The following net spin moment per atom and density of states near the Fermi level of 13 crystals that contain silicon come from calculations I ran in VASP 6.6.1 with PBEsol. The geometries come from a prior relaxation with PBE.

```
crystal      structure  net moment per atom (μB)  DOS within 0.2 eV of the Fermi level (states/eV per atom)
Fe3Si            Fm-3m                       1.3                                                       0.75
Mn2GaAg4Si        R-3m                       1.0                                                       0.33
GaFe2Ag4Si        R-3m                       0.8                                                       1.10
MnSi             P2_13                       0.5                                                       0.66
ZrTaCoSi2        I-4m2                       0.3                                                       0.71
CoSi         CsCl type                       0.3                                                       0.88
Co3PtSi2Ge2       Amm2                       0.2                                                       0.65
Co3NiPtSi5        P4mm                       0.1                                                       0.67
HfCoNiSi2        I-4m2                       0.1                                                       0.64
Sc2V2SiGe         P4mm                       0.1                                                       0.97
CeTi2Si2Sb        P4mm                       0.1                                                       1.81
Ti3Co3SiGe2        P-6                       0.0                                                       0.82
V3Co2NiSi3        P3m1                       0.0                                                       0.57
```

Among the 7 entries that contain cobalt, the net spin moment per atom averages 0.1 μB. The remaining crystals average 0.6 μB. The net spin moment per atom and the density of states near the Fermi level do not follow each other in any clear way here.